The following table holds calculated maximum shift of a host atom and maximum gap near the Fermi level for 10 point defects in crystals that contain silicon. We run all calculations with r2SCAN in VASP.

```
crystal    crystal structure                                             defect  max. shift of a host atom (Å)  max. gap near the Fermi level (eV)
Si2GeN4                   Pm          N vacancy (site 6 of 8), cell of 27 atoms                          0.117                               1.097
Si5Sn3                 P-43m                  Li interstitial, cell of 33 atoms                          0.042                               0.654
Si3GeO8                 Cmmm                   O interstitial, cell of 25 atoms                          0.682                               4.728
Si3SnO8                 Cmmm         O vacancy (next to 3 Si), cell of 23 atoms                          0.141                               2.801
SiGeSnN4                  Pm  Ge-on-Si antisite (site 1 of 2), cell of 28 atoms                          0.094                               2.155
Si3Ge5                  Pmm2                  Si interstitial, cell of 33 atoms                          0.072                               0.644
Si2GeSnO8                 Pm          O vacancy (site 7 of 8), cell of 47 atoms                          0.198                               3.368
SiC                     P3m1                   F interstitial, cell of 41 atoms                          0.095                               2.017
SiO2                   P2_13         Si vacancy (site 1 of 2), cell of 23 atoms                          0.524                               4.180
ZnSiO3                   R32                Si-on-Zn antisite, cell of 40 atoms                          0.507                               2.337
```

For maximum shift of a host atom, the values run between 0.042 Å for the Li interstitial in Si5Sn3 and 0.682 Å for the O interstitial in Si3GeO8. As a rule, where the maximum gap near the Fermi level is larger, the maximum shift of a host atom is larger too. The tendency does not hold for the Ge-on-Si antisite in SiGeSnN4 and the N vacancy in Si2GeN4. With 2.155 eV against 1.097 eV, the Ge-on-Si antisite in SiGeSnN4 has the larger maximum gap near the Fermi level, yet its maximum shift of a host atom (0.094 Å) is smaller than that of the N vacancy in Si2GeN4 (0.117 Å). A mean maximum shift of a host atom of 0.410 Å holds for the 5 crystals that contain oxygen, against 0.084 Å for the remaining ones.